## C-axis phonon-limited electron mobility at 300 K and phonon-limited hole mobility at 300 K across crystals of space group I4/mmm

For 6 crystals of space group I4/mmm, the c-axis phonon-limited electron mobility at 300 K and phonon-limited hole mobility at 300 K were calculated with r2SCAN, using VASP 6.6.1. The results are collected in the table that follows. The mobility also draws on other calculations: HSE06 bands from VASP, and GGA electron–phonon couplings from Quantum ESPRESSO. The column for mean atomic mass stands apart from the others, since it is obtained from the formula alone.

```
crystal	c-axis phonon-limited electron mobility at 300 K (cm²/(V s))	hole mobility at 300 K (cm²/(V s))	mean atomic mass (u)
Ti2N2O	1.8	134.6	27.9
Si	871.9	808.4	28.1
BaMg2P2	104.6	31.9	49.6
BaMg2As2	109.5	31.1	67.2
Hf2N2O	2.5	75.1	80.2
BaMg2Sb2	55.2	29.7	85.9
```

Of all the entries, Si shows the highest phonon-limited hole mobility at 300 K and BaMg2Sb2 the lowest: 808.4 cm²/(V s) against 29.7 cm²/(V s). The table points to an inverse tendency: the phonon-limited hole mobility at 300 K mostly declines as the mean atomic mass grows. The tendency does not hold everywhere. For Si, the mean atomic mass is 28.1 u, above the 27.9 u of Ti2N2O, but the phonon-limited hole mobility at 300 K of Si, 808.4 cm²/(V s), is higher than that of Ti2N2O, 134.6 cm²/(V s).